**Calculated density and lattice parameter a of crystals of space group Pm-3m that contain oxygen**

Using SevenNet at the SevenNet-0 level, we have calculated the density and lattice parameter a of 19 crystals of space group Pm-3m that contain oxygen. The results are collected in the table below. The mean atomic mass is not a calculated quantity but follows directly from the chemical formula.

```
crystal  mean atomic mass (u)  density (g/cm³)  a (Å)
SrPb3O4                  96.7             8.85   5.26
Eu3InO                  117.3             7.55   5.05
Cd3SnO                   94.4             7.45   4.72
Zn3SnO                   66.2             6.81   4.32
Sr3PbO4                  66.8             6.21   5.23
MgZn3O4                  35.6             5.87   4.32
Sr3CdO4                  54.9             5.49   5.10
Ba3SnO                  109.3             5.38   5.52
Ca3PbO                   68.7             4.90   4.88
Mg3CdO4                  31.2             4.71   4.45
Sr3MgO4                  43.9             4.54   5.05
Mg3SnO4                  32.0             4.41   4.58
Mg3CuO4                  25.1             4.35   4.24
Mg3ZnO4                  25.3             4.29   4.28
Mg3NiO4                  24.5             4.25   4.25
Ca3ZnO4                  31.2             3.94   4.72
Ca3SnO                   51.0             3.73   4.84
Na3IO                    42.4             3.33   4.73
Ca3GeO                   41.8             3.26   4.74
```

In broad terms, the mean atomic mass tends to be higher where the lattice parameter a is larger. One exception is Sr3MgO4 relative to Cd3SnO. The lattice parameter a is 5.05 Å for Sr3MgO4 and 4.72 Å for Cd3SnO, but the mean atomic mass of Sr3MgO4, 43.9 u, is lower than the 94.4 u of Cd3SnO. A further exception is found for Ca3GeO and Zn3SnO: Ca3GeO has the larger lattice parameter a of the two (4.74 Å against 4.32 Å), yet its mean atomic mass (41.8 u) is lower than that of Zn3SnO (66.2 u).